Collected below are 9 sheets that contain fluorine and their band gap and mean nearest-neighbour distance, each value the result of a PBEsol calculation in VASP.

\begin{tabular}{lrr}
\hline
crystal & band gap (eV) & mean nearest-neighbour distance (Å) \\
\hline
SrIF & 4.517 & 2.7863 \\
NaF2 & 0.000 & 2.0892 \\
TlF & 3.496 & 2.4347 \\
NiIF & 0.000 & 2.3200 \\
ZrF2 & 1.559 & 2.2386 \\
CsF & 4.456 & 2.8645 \\
AgF2 & 0.000 & 2.0729 \\
VCrF6 & 0.000 & 1.9235 \\
SrSnI2F2 & 2.233 & 2.7626 \\
\hline
\end{tabular}

By and large, the larger the band gap, the larger the mean nearest-neighbour distance. Not every pair fits. With a band gap of 4.517 eV, SrIF is ahead of CsF at 4.456 eV, but its mean nearest-neighbour distance of 2.7863 Å is smaller than the 2.8645 Å of CsF.